## Crystals of two elements: Fermi velocities

Listed are 12 crystals of two elements with their Fermi velocities, as calculated with LDA in GPAW. All structures are those obtained by prior relaxation with rev-vdW-DF2. Unlike the other quantities, the mean atomic mass is taken from the formula rather than calculated.

<table>
<tr><th>crystal</th><th>mean Fermi velocity (×10⁵ m/s)</th><th>mean atomic mass (u)</th></tr>
<tr><td>PdTe2 (CdI2 type)</td><td>6.9</td><td>120.5</td></tr>
<tr><td>FeI2 (CdI2 type)</td><td>0.9</td><td>103.2</td></tr>
<tr><td>SnSe (NiAs type)</td><td>6.2</td><td>98.8</td></tr>
<tr><td>GaTe (rock salt)</td><td>11.0</td><td>98.7</td></tr>
<tr><td>GaSb (rock salt)</td><td>11.4</td><td>95.7</td></tr>
<tr><td>FeBr2 (P-3m1)</td><td>1.1</td><td>71.9</td></tr>
<tr><td>SiGe2 (I4/mmm)</td><td>11.1</td><td>57.8</td></tr>
<tr><td>FeS (P4/nmm)</td><td>3.2</td><td>44.0</td></tr>
<tr><td>FeCl2 (CdI2 type)</td><td>1.4</td><td>42.2</td></tr>
<tr><td>FeCl2 (R-3m)</td><td>1.4</td><td>42.2</td></tr>
<tr><td>CuO (wurtzite)</td><td>2.3</td><td>39.8</td></tr>
<tr><td>CrS2 (CdI2 type)</td><td>2.4</td><td>38.7</td></tr>
</table>

No consistent connection between Fermi velocity and mean atomic mass appears in the table. The Fermi velocity of GaTe (11.0 ×10⁵ m/s) is close to that of SiGe2 (11.1 ×10⁵ m/s), while the mean atomic mass is 98.7 u and 57.8 u respectively.